**Maximum atomic spin moment, formation energy, density and density of states near the Fermi level for a set of crystals of four elements: calculated values**

Listed below are 8 crystals of four elements together with their maximum atomic spin moment, formation energy, density and density of states near the Fermi level. Each value is the result of a PBEsol calculation performed in GPAW 26.7.0.

| crystal | max. spin moment of an atom (μB) | formation energy (eV/atom) | density (g/cm³) | DOS within 0.2 eV of the Fermi level (states/eV per atom) |
|---|---|---|---|---|
| MnGaSe2Br (P2/m) | 4.1 | −0.2931 | 5.114 | 0.2 |
| Al4CoNi2Ag (Pmmm) | 0.4 | −0.4617 | 6.423 | 0.5 |
| BaFe2BiP (I4mm) | 0.2 | −0.4205 | 7.835 | 0.8 |
| LaFe2BiO6 (R32) | 2.7 | −1.8226 | 8.165 | 0.5 |
| MnCoNiGe (F-43m) | 3.1 | −0.1967 | 8.791 | 1.0 |
| MnFeCoGe (F-43m) | 2.6 | −0.2044 | 8.946 | 0.6 |
| FeCo3Ni3Pt (P-4m2) | 2.6 | −0.0353 | 11.165 | 1.1 |
| CoNiCuIr (P3m1) | 1.8 | 0.0939 | 12.968 | 1.1 |

Although the density is almost identical for MnCoNiGe (8.791 g/cm³) and MnFeCoGe (8.946 g/cm³), the density of states near the Fermi level is 1.0 states/eV per atom for the former and 0.6 states/eV per atom for the latter. As a rule, the crystals whose density is higher are also those whose density of states near the Fermi level is higher. The tendency is not without exceptions.

One departure from the trend concerns LaFe2BiO6 and BaFe2BiP. With a density of 8.165 g/cm³, LaFe2BiO6 lies above BaFe2BiP at 7.835 g/cm³, but its density of states near the Fermi level, 0.5 states/eV per atom, is lower than that of BaFe2BiP, 0.8 states/eV per atom. Averaged over the 4 crystals that contain nickel, the density of states near the Fermi level is 0.9 states/eV per atom. For the others, the average is 0.5 states/eV per atom.